Log entry: maximum atomic spin moments of crystals of space group C2/m

Calculated values, SCAN in VASP: maximum atomic spin moments for 9 crystals of space group C2/m, one row per crystal. Before these runs, the structures were relaxed with r2SCAN. Mean atomic masses follow from the formulas alone. Not all of these crystals are known to be makeable. Calculations like these cannot settle that, and some exist only on paper.

\begin{tabular}{lrr}
\hline
crystal & max. spin moment of an atom (μB) & mean atomic mass (u) \\
\hline
Ti3WO8 & 1.1 & 38 \\
FeRuBi2O6 & 4.0 & 67 \\
V3WO8 & 1.6 & 39 \\
NaNiO2 & 0.9 & 28 \\
Zr2HfCrN4 & 2.5 & 59 \\
HfTi2VO8 & 1.0 & 38 \\
Zr2HfVN4 & 2.0 & 58 \\
HfTi2TaO8 & 0.4 & 49 \\
HfTi2MoO8 & 1.5 & 42 \\
\hline
\end{tabular}

- As a rough rule, a larger maximum atomic spin moment comes with a higher mean atomic mass in these crystals.
- Compare Ti3WO8 and HfTi2TaO8. The maximum atomic spin moment of Ti3WO8 is larger (1.1 μB against 0.4 μB), and still its mean atomic mass is lower (38 u against 49 u).
- Taking only the 4 crystals that contain titanium, I get a mean maximum atomic spin moment of 1.0 μB. The others give 2.2 μB.
- FeRuBi2O6 has the largest maximum atomic spin moment in the table (4.0 μB), and HfTi2TaO8 has the smallest maximum atomic spin moment (0.4 μB).